### Density of states near the Fermi level and maximum atomic spin moment across crystals that contain oxygen

The table lists density of states near the Fermi level and maximum atomic spin moment for 10 crystals that contain oxygen. All values were calculated with PBE+U in GPAW 26.7.0. Before these calculations, each structure was relaxed with PBEsol.

```
crystal             DOS within 0.2 eV of the Fermi level (states/eV per atom)  max. spin moment of an atom (μB)
SrCoCO2 (P4/mmm)                                                         0.42                             1.669
Sr2FeNiO6 (P4/mmm)                                                       0.39                             3.596
SrFeNO2 (P4/mmm)                                                         0.38                             3.439
FeO (NiAs type)                                                          0.37                             3.691
Sr2CuSbO6 (Fm-3m)                                                        0.35                             0.000
NiAg2GeO4 (Pmm2)                                                         0.24                             1.531
InCuSn2O6 (Pmm2)                                                         0.19                             0.172
Li2FeCuO4 (I-4m2)                                                        0.18                             3.875
FeO (P4_2/mmc)                                                           0.09                             3.607
Sr2VBiO6 (P4/mmm)                                                        0.05                             0.994
```

Density of states near the Fermi level and maximum atomic spin moment show no clear relation in this table.